The minimum direct gap, density and effective hole mass given here for 12 crystals that contain oxygen were obtained by calculation, with PBEsol as the method and VASP as the code.

```
crystal     structure  minimum direct gap (eV)  density (g/cm³)  hole mass (mₑ)
SiGeO4           P6_3                     4.41             2.74            2.15
Mg6ZnO7        I4/mmm                     3.70             4.08            0.83
MgZn3O4           R3m                     0.99             4.98            0.57
LiSbSeO           R3m                     1.89             5.49            0.57
ZrSO           P4/nmm                     0.60             5.74            0.45
Na2TlAgO2        I4mm                     1.15             6.24            0.59
SrLaInO4         I4mm                     3.65             6.36            0.71
MgCdGe2O6      Pmn2_1                     1.93             6.36            1.74
CaTiPb2O6        P4mm                     1.78             7.10            0.70
Hf3TiO8          Immm                     2.59             8.31            1.97
BaZrHfPbO6        I-4                     3.42             8.33            1.13
TaInN2O          C2/m                     0.66             9.32            0.38
```

In this table, minimum direct gap and density show no clear relation to each other. Of the crystals in the table, TaInN2O has the highest density, at 9.32 g/cm³, and SiGeO4 the lowest density, at 2.74 g/cm³.